# Calculated surface energy, electron affinity, mean nearest-neighbour distance and minimum direct gap of films that contain titanium

Take 8 films that contain titanium. Their surface energy, electron affinity, mean nearest-neighbour distance and minimum direct gap, as listed below, were obtained from PBE calculations in VASP 6.6.1.

<table>
<tr><th>crystal</th><th>crystal structure</th><th>film</th><th>surface energy (J/m²)</th><th>electron affinity (eV)</th><th>mean nearest-neighbour distance (Å)</th><th>minimum direct gap (eV)</th></tr>
<tr><td>TiSnS4(110)</td><td>Imma</td><td>10.2 Å</td><td>0.219</td><td>5.414</td><td>2.40</td><td>0.86</td></tr>
<tr><td>NaLaTi2O6(100)</td><td>I-42m</td><td>5.5 Å</td><td>0.720</td><td>2.388</td><td>1.96</td><td>3.15</td></tr>
<tr><td>ZrTiO4(100)</td><td>P-42_1m</td><td>9.5 Å</td><td>0.737</td><td>4.516</td><td>1.90</td><td>2.91</td></tr>
<tr><td>HfTiO4(100)</td><td>I-4m2</td><td>5.9 Å</td><td>0.727</td><td>4.093</td><td>1.90</td><td>2.77</td></tr>
<tr><td>TiSnO4(110)</td><td>I4_1md</td><td>4.7 Å</td><td>0.761</td><td>5.520</td><td>1.89</td><td>2.48</td></tr>
<tr><td>MgTiO3(100)</td><td>C2/m</td><td>6.3 Å</td><td>0.234</td><td>3.597</td><td>1.88</td><td>4.19</td></tr>
<tr><td>ZrHfTi2O8(100)</td><td>I-4m2</td><td>3.4 Å</td><td>0.755</td><td>3.752</td><td>1.87</td><td>3.29</td></tr>
<tr><td>TiO2(110)</td><td>I4_1/amd</td><td>5.4 Å</td><td>0.872</td><td>4.442</td><td>1.82</td><td>2.82</td></tr>
</table>

Put the surface energy next to the mean nearest-neighbour distance. Where the surface energy is higher, the mean nearest-neighbour distance is mostly smaller. ZrTiO4(100) and MgTiO3(100) break the pattern. The surface energy of ZrTiO4(100) is higher: 0.737 J/m² against 0.234 J/m². But its mean nearest-neighbour distance is larger: 1.90 Å against 1.88 Å.